Density of states near the Fermi level, maximum shift of a host atom and outward shift of the neighbours of point defects in crystals that contain niobium

For 9 point defects in crystals that contain niobium we computed the density of states near the Fermi level, maximum shift of a host atom and outward shift of the neighbours with r2SCAN in the unnamed code, and the results are collected in the table.

| crystal | crystal structure | defect | DOS within 0.4 eV of the Fermi level (states/eV per atom) | max. shift of a host atom (Å) | mean outward shift of neighbours (Å) |
|---|---|---|---|---|---|
| Sr3NbAl2O9 | P-3m1 | Sr-on-Al antisite, cell of 45 atoms | 0.359 | 0.568 | 0.260 |
| NbSiC2 | P6_3mc | Si-on-C antisite (next to 1 Nb and 3 Si), cell of 32 atoms | 0.349 | 0.589 | 0.283 |
| Ti3Nb2CN4 | Cm | N vacancy (site 3 of 4), cell of 29 atoms | 0.390 | 0.117 | 0.078 |
| Nb2AsC | P6_3/mmc | As-on-C antisite, cell of 32 atoms | 0.346 | 0.234 | 0.231 |
| TaNbW2 | P2/m | Nb-on-W antisite, cell of 32 atoms | 0.704 | 0.030 | 0.024 |
| NbW3 | P4/mmm | W vacancy (next to 8 W), cell of 31 atoms | 0.539 | 0.023 | -0.022 |
| TaNb3N4 | Imm2 | Nb vacancy (site 1 of 2), cell of 31 atoms | 0.254 | 0.074 | 0.044 |
| NbN | WC type | Nb vacancy, −0.5% biaxial strain in the (0001) plane, cell of 35 atoms | 0.177 | 0.162 | 0.110 |
| TiNbB2 | Amm2 | Nb vacancy, cell of 27 atoms | 0.429 | 0.093 | 0.030 |

The largest maximum shift of a host atom belongs to the Si-on-C antisite in NbSiC2 (0.589 Å), the smallest maximum shift of a host atom to the W vacancy in NbW3 (0.023 Å). There is a tendency in the table: a larger outward shift of the neighbours mostly comes with a larger maximum shift of a host atom. An example that breaks the trend is the Nb vacancy in TaNb3N4, which has a larger outward shift of the neighbours than the Nb vacancy in TiNbB2 (0.044 Å and 0.030 Å) but a maximum shift of a host atom that is smaller (0.074 Å and 0.093 Å).